For 6 films that contain chlorine I calculated the electron affinity, ionisation energy and band gap with PBE+D4, using VASP. The results are in the table. Before these runs, the structures had already been relaxed with PBE.

\begin{tabular}{lrrrrr}
\hline
crystal & crystal structure & film & electron affinity (eV) & ionisation energy (eV) & band gap (eV) \\
\hline
K2BrCl(11-20) & R-3m & 9.2 Å & 1.668 & 5.66 & 4.0 \\
CsAgCl2(001) & Cmcm & 5.8 Å & 2.605 & 5.45 & 2.8 \\
CsClO4(001) & F-43m & 16.2 Å & 1.813 & 7.02 & 5.2 \\
KAlClF3(100) & – & 7 Å, Cl at the surface & 2.658 & 7.79 & 5.1 \\
KCl(110) & CsCl type & 13.6 Å & 1.330 & 5.56 & 4.2 \\
CsMgCl3(11-20) & P6\_3/mmc & 14.9 Å & 2.081 & 6.77 & 4.7 \\
\hline
\end{tabular}

Crystals with a higher ionisation energy mostly had a larger band gap as well. This did not hold for K2BrCl(11-20) compared with KCl(110). With a higher ionisation energy of 5.66 eV against 5.56 eV, K2BrCl(11-20) still had a smaller band gap, 4.0 eV against 4.2 eV. In terms of band gap, CsClO4(001) was at the top with 5.2 eV and CsAgCl2(001) at the bottom with 2.8 eV.